A table of crystals that contain cobalt: minimum optical phonon frequency, volume per atom and elastic constant C44

Using PET-OMat-S in UPET, we calculated the minimum optical phonon frequency, volume per atom and elastic constant C44 of 18 crystals that contain cobalt, and the results are collected in the table below. The mean atomic mass is given by the formula of each crystal, not by the calculations.

| crystal | min. optical phonon at Γ (cm⁻¹) | mean atomic mass (u) | volume per atom (Å³) | C44 (GPa) |
|---|---|---|---|---|
| FeCo3 (Cu3Au type) | 189 | 58.16 | 11.06 | 118.6 |
| MnInFeCo (F-43m) | 160 | 71.13 | 13.41 | 66.9 |
| Fe2Co4AgSi (R-3m) | 130 | 60.42 | 11.84 | 75.1 |
| CoNiMo6 (Pm-3) | 116 | 86.67 | 14.50 | 72.3 |
| Mg2Co3Ni3C2 (P-4m2) | 110 | 42.55 | 10.87 | 60.0 |
| CoRuSi2Ge2 (R-3m) | 98 | 60.24 | 15.10 | 54.7 |
| Co2NiCu (R-3m) | 95 | 60.03 | 11.06 | 67.5 |
| Co7W (Fm-3m) | 92 | 74.55 | 11.32 | 156.0 |
| Co2NiCu4Ir (P4/mmm) | 89 | 77.87 | 11.80 | 135.2 |
| GaCo3SnS2 (R-3m) | 86 | 61.34 | 14.87 | 55.0 |
| LiScCo4Se8 (F-43m) | 83 | 65.67 | 19.79 | 10.5 |
| Fe5Co2Ni2Pd (P4/mmm) | 77 | 62.09 | 11.99 | 93.2 |
| Co3Ni3Ru (R3m) | 66 | 64.85 | 11.40 | 90.5 |
| Al2CoCu3 (R-3m) | 61 | 50.59 | 14.86 | 19.4 |
| CoPd6Pt (R-3m) | 60 | 111.57 | 15.05 | 12.4 |
| Co2AgIr (P3m1) | 54 | 104.49 | 13.66 | 44.6 |
| Al3CoPt4 (P3m1) | 37 | 115.02 | 14.66 | 55.9 |
| CoRu7 (Im-3m) | −251 | 95.80 | 13.95 | 137.5 |

- The elastic constant C44 spans the range from 10.5 GPa for LiScCo4Se8 to 156.0 GPa for Co7W.
- As a loose trend, the volume per atom is smaller in those crystals whose elastic constant C44 is higher.
- The trend is not without exceptions. The elastic constant C44 of CoRu7 is higher than that of Mg2Co3Ni3C2, 137.5 GPa compared with 60.0 GPa, but the volume per atom of CoRu7 is larger: 13.95 Å³ against 10.87 Å³.

Some of the phonon frequencies in the table are listed as negative. These are imaginary frequencies, and they show that the structure is not stable as it stands.